I ran PBE calculations in VASP 6.6.1 for 16 crystals that contain sodium, and the table below gives the density, mean nearest-neighbour distance and band gap that came out of them. The mean atomic mass follows from the formula of each crystal and is not one of the calculated results.

| crystal | structure | density (g/cm³) | mean nearest-neighbour distance (Å) | mean atomic mass (u) | band gap (eV) |
|---|---|---|---|---|---|
| KNaPbP2 | P-4m2 | 3.33 | 2.8847 | 66.25 | 0.000 |
| Na2LiSbO4 | P-6m2 | 3.68 | 2.0865 | 29.83 | 0.000 |
| Na3Li | Fm-3m | 0.98 | 3.4734 | 18.98 | 0.000 |
| NaGa2Cd | Heusler | 5.34 | 3.0274 | 68.71 | 0.000 |
| Na2CdSi | F-43m | 3.66 | 3.0178 | 46.62 | 0.000 |
| NaAu2 | P6_3/mmc | 11.00 | 2.9457 | 138.98 | 0.000 |
| NaBi | P4/mmm | 6.62 | 3.4496 | 115.98 | 0.000 |
| NaLiNb2Se6 | R3 | 4.76 | 2.5124 | 68.96 | 0.550 |
| Cs3Na3Br2O2 | Fmmm | 3.60 | 2.7917 | 65.95 | 0.959 |
| NaO | Immm | 2.37 | 1.9567 | 19.49 | 1.856 |
| NaLi2N3O6 | Imm2 | 2.05 | 1.5237 | 14.57 | 2.192 |
| Na3CaYSe4 | P-43m | 3.02 | 2.8257 | 57.09 | 2.480 |
| Na5Li3O4 | P-43m | 2.22 | 2.2781 | 16.65 | 2.615 |
| NaZr2BiO6 | P4mm | 5.76 | 2.1152 | 51.04 | 2.784 |
| NaScO2 | I4_1/amd | 3.56 | 2.1355 | 24.99 | 3.489 |
| NaAlH4 | I4_1/a | 1.29 | 1.7677 | 9.00 | 4.645 |

The highest density belongs to NaAu2 and the lowest density belongs to Na3Li, with values of 11.00 g/cm³ and 0.98 g/cm³. The mean atomic mass follows the density fairly well, in the sense that crystals whose density is higher mostly have a higher mean atomic mass too. An example that does not follow the pattern is Na2LiSbO4, whose density of 3.68 g/cm³ exceeds the 3.33 g/cm³ of KNaPbP2, while the mean atomic mass of Na2LiSbO4 (29.83 u) is lower than that of KNaPbP2 (66.25 u). You might expect KNaPbP2 to be denser than Na2LiSbO4, given its heavier atoms. It is less dense because those atoms take up more room, 33.051 Å³ per atom against 13.470 Å³. As density is the mean atomic mass divided by the volume per atom, the volume difference outweighs the mass difference. Band gaps calculated with PBE are usually smaller than the measured ones. With PBE, volumes usually come out slightly larger than measured, which makes the densities slightly too low. Calculations like these leave open whether all of the crystals can be made, and some have so far only been described on paper.